The following table gives calculated values of density of states near the Fermi level, maximum atomic spin moment and distance to the site's neighbours for 6 point defects in crystals that contain antimony. All values were obtained with r2SCAN in the unnamed code.

| crystal | crystal structure | defect | DOS within 0.4 eV of the Fermi level (states/eV per atom) | max. spin moment of an atom (μB) | mean distance to neighbours (Å) |
|---|---|---|---|---|---|
| Ni9Sn2Sb | P4/mmm | Fe-doped, cell of 48 atoms | 0.6 | 2.781 | 2.62 |
| MnRu2Sb | Heusler | Fe-doped, cell of 32 atoms | 0.5 | 3.867 | 2.66 |
| MnRhSb | half-Heusler | In-doped, cell of 24 atoms | 0.6 | 4.160 | 2.69 |
| Al4SbP3 | R3m | Fe-doped, cell of 32 atoms | 0.1 | 3.413 | 2.38 |
| MnCrSb2 | Pnnm | V-doped, cell of 32 atoms | 0.4 | 3.912 | 2.84 |
| NaFe4Sb12 | Im-3 | 25% Ni | 0.3 | 0.657 | 2.59 |

In-doped MnRhSb stands at the upper end of the range, with a maximum atomic spin moment of 4.160 μB, and NaFe4Sb12 with 25% Ni at the lower end, with 0.657 μB. As a rule, though with some exceptions, the crystals with a larger distance to the site's neighbours are also those with a larger maximum atomic spin moment. Fe-doped Ni9Sn2Sb departs from this tendency. Its distance to the site's neighbours is larger than that of Fe-doped Al4SbP3 (2.62 Å against 2.38 Å), yet its maximum atomic spin moment is smaller (2.781 μB against 3.413 μB). The 3 crystals that contain manganese have a mean maximum atomic spin moment of 3.980 μB, compared with 2.284 μB for the remainder.